Listed below are the volume per atom and elastic constant C12 of 15 crystals of space group R3m, as calculated with MACE-MPA-0 in MACE 0.3.16.

| crystal | volume per atom (Å³) | C12 (GPa) |
|---|---|---|
| NaBiSe2 | 35.3 | 41.56 |
| InCdSbS | 31.2 | 32.25 |
| Al4InSb5 | 31.0 | 33.24 |
| Al4GaSb2As3 | 25.8 | 40.56 |
| SiGe7Sn2 | 25.3 | 44.76 |
| ScAgPBr | 24.8 | 22.67 |
| Zn3Cd2Se2S3 | 24.0 | 43.60 |
| Al3Ga2As3P2 | 22.4 | 58.61 |
| Al2Ga2AsP3 | 21.4 | 58.88 |
| Zr2CoAuSn2 | 21.1 | 95.81 |
| MgAlGa3CdS8 | 20.0 | 60.70 |
| HfTiWC | 15.1 | 115.73 |
| CoNi2Ru2Si10 | 14.0 | 136.58 |
| Sc2Hf3BC4 | 13.1 | 116.35 |
| Ta2Co7Mo4 | 13.0 | 159.09 |

The largest volume per atom in the table belongs to NaBiSe2, at 35.3 Å³, and the smallest to Ta2Co7Mo4, at 13.0 Å³. Across the table, a lower elastic constant C12 is mostly found in crystals whose volume per atom is larger. One exception is NaBiSe2: its volume per atom is larger than that of ScAgPBr (35.3 Å³ against 24.8 Å³), yet its elastic constant C12 is higher, at 41.56 GPa against 22.67 GPa. Of the entries, 3 contain antimony. Their mean volume per atom is 29.3 Å³, while the remaining crystals average 20.8 Å³.